### Change in volume per atom, gap between filled and empty levels and distance to the site's neighbours computed for selenium-doped crystals

Listed below are the change in volume per atom, gap between filled and empty levels and distance to the site's neighbours of 10 selenium-doped crystals. All values were calculated with r2SCAN+D3(BJ)-ATM using the unnamed code.

```json
[
  {"crystal": "SrTiO3", "crystal structure": "I4/mcm", "defect": "Se-doped, cell of 40 atoms", "change in volume (%)": 5.1, "gap between filled and empty levels (eV)": 1.918, "mean distance to neighbours (Å)": 2.34},
  {"crystal": "ZnGeO3", "crystal structure": "R3c", "defect": "Se-doped, cell of 40 atoms", "change in volume (%)": 5.1, "gap between filled and empty levels (eV)": 1.419, "mean distance to neighbours (Å)": 2.26},
  {"crystal": "SiO2", "crystal structure": "I-42d", "defect": "Se-doped, cell of 24 atoms", "change in volume (%)": 4.7, "gap between filled and empty levels (eV)": 4.807, "mean distance to neighbours (Å)": 2.23},
  {"crystal": "Ba2LaTaO6", "crystal structure": "R-3", "defect": "Se-doped, cell of 30 atoms", "change in volume (%)": 4.5, "gap between filled and empty levels (eV)": 3.027, "mean distance to neighbours (Å)": 2.69},
  {"crystal": "Ba2LaRuO6", "crystal structure": "P-1", "defect": "Se-doped, cell of 40 atoms", "change in volume (%)": 3.6, "gap between filled and empty levels (eV)": 0.912, "mean distance to neighbours (Å)": 2.39},
  {"crystal": "CuBC4N4", "crystal structure": "P-43m", "defect": "Se-doped, cell of 40 atoms", "change in volume (%)": 3.6, "gap between filled and empty levels (eV)": 0.000, "mean distance to neighbours (Å)": 1.68},
  {"crystal": "Ga5As4P", "crystal structure": "Cm", "defect": "Se-doped, cell of 50 atoms", "change in volume (%)": 1.1, "gap between filled and empty levels (eV)": 0.000, "mean distance to neighbours (Å)": 2.55},
  {"crystal": "WMoS4", "crystal structure": "Cm", "defect": "Se-doped, cell of 36 atoms", "change in volume (%)": 0.7, "gap between filled and empty levels (eV)": 1.071, "mean distance to neighbours (Å)": 2.53},
  {"crystal": "Al2GaAs2P", "crystal structure": "Cm", "defect": "Se-doped, cell of 36 atoms", "change in volume (%)": 0.5, "gap between filled and empty levels (eV)": 0.000, "mean distance to neighbours (Å)": 2.53},
  {"crystal": "Bi3Te2S", "crystal structure": "P-3m1", "defect": "Se-doped, cell of 48 atoms", "change in volume (%)": -0.6, "gap between filled and empty levels (eV)": 0.021, "mean distance to neighbours (Å)": 2.89}
]
```

A tendency is seen for the change in volume per atom to be larger in crystals whose gap between filled and empty levels is larger. Se-doped WMoS4 does not follow this tendency. Compared with Se-doped CuBC4N4, it has the larger gap between filled and empty levels (1.071 eV against 0.000 eV), but the smaller change in volume per atom (0.7 % against 3.6 %). In addition, Se-doped Ba2LaTaO6 deviates from the tendency when compared with Se-doped ZnGeO3. Its gap between filled and empty levels is larger (3.027 eV compared with 1.419 eV), whereas its change in volume per atom is smaller than that of Se-doped ZnGeO3 (4.5 % compared with 5.1 %). The 5 crystals that contain oxygen have a mean change in volume per atom of 4.6 %, the others one of 1.1 %.